We calculate the volume per atom and band gap on the k-point mesh of 6 crystals of space group P4_2/mnm that contain oxygen. We use PBE+U and run the calculations in VASP. The table below shows the results. A gap below 0.1 eV counts as zero. We list the mean atomic mass for comparison. It comes from the formula, not from the calculations.

| crystal | volume per atom (Å³) | mean atomic mass (u) | gap on the k-point mesh (eV) |
|---|---|---|---|
| Ta2FeO6 | 12.0 | 57.08 | 2.49 |
| K2Ni6O7 | 12.2 | 36.16 | 2.09 |
| Ta2VO6 | 12.0 | 56.54 | 0.99 |
| Cs2Zn4Co2O7 | 14.6 | 50.48 | 0.94 |
| NaMnTl2O3 | 18.8 | 76.38 | 0.75 |
| MnRe2O6 | 11.7 | 58.15 | 0.00 |

The mean atomic mass neither rises nor falls in any clear way with the volume per atom here. At the top of the volume per atom scale stands NaMnTl2O3, with 18.8 Å³. At the bottom stands MnRe2O6, with 11.7 Å³.